**Crystals of three elements: formation energy, volume per atom and net spin moment per atom**

The table below contains 11 crystals of three elements. For each of them it gives the formation energy, volume per atom and net spin moment per atom, which were calculated with PBE using VASP.

```
crystal	structure	formation energy (eV/atom)	volume per atom (Å³)	net moment per atom (μB)
NbVO4	I4_1md	-2.54	11.1	0.33
VMnO4	P2_1/c	-2.04	9.9	0.67
Ni2CuO4	spinel	-0.79	9.9	0.13
YFe4Si2	Pmn2_1	-0.47	13.5	0.00
La2CrGa10	I4/mmm	-0.36	20.1	0.20
Ba3Co4Pt4	Cmcm	-0.22	22.0	0.66
Mn5Al5Ni3	R3m	-0.11	13.0	0.47
V9AlAu2	Pmmm	-0.10	14.2	0.15
NiSnPb	I4_1/acd	-0.03	21.7	0.00
FeCo2Ni	Cmmm	0.01	11.1	1.62
TiAlSb2	P-4m2	0.09	31.1	0.24
```

Although VMnO4 and Ba3Co4Pt4 are almost equal in net spin moment per atom (0.67 μB against 0.66 μB), the volume per atom of VMnO4 is 9.9 Å³ and that of Ba3Co4Pt4 is 22.0 Å³. There is no clear connection between the net spin moment per atom and the volume per atom among these crystals.